**Values of mean nearest-neighbour distance and density of states near the Fermi level for crystals of space group P-6m2 that contain germanium**

Below are 8 crystals of space group P-6m2 that contain germanium. Their mean nearest-neighbour distance and density of states near the Fermi level come from calculations with PBE, run in VASP. One column needs no calculation at all. The mean atomic mass comes straight from the chemical formula.

```
crystal     mean atomic mass (u)  mean nearest-neighbour distance (Å)  DOS within 0.2 eV of the Fermi level (states/eV per atom)
Fe3GeS4O                   42.71                                2.223                                                      1.051
Ti4ZnGeC2                  44.19                                2.290                                                      0.486
Nb3GeS4O                   55.07                                2.347                                                      0.446
Zr4AlGeC2                  61.07                                2.473                                                      0.373
CdNi2Ag2Ge                 86.36                                2.612                                                      0.538
LuGaGe                    105.77                                2.674                                                      0.296
KGeAsCl2                   51.51                                2.696                                                      1.172
In6GeS                     99.20                                2.756                                                      0.421
```

The density of states near the Fermi level is highest for KGeAsCl2 (1.172 states/eV per atom) and lowest for LuGaGe (0.296 states/eV per atom). Compare the columns for mean atomic mass and density of states near the Fermi level. Where the mean atomic mass is higher, the density of states near the Fermi level is mostly lower. Not every pair fits. Compare CdNi2Ag2Ge (mean atomic mass 86.36 u, density of states near the Fermi level 0.538 states/eV per atom) with Nb3GeS4O (mean atomic mass 55.07 u, density of states near the Fermi level 0.446 states/eV per atom). The mean atomic mass is higher for CdNi2Ag2Ge, and yet the density of states near the Fermi level is higher.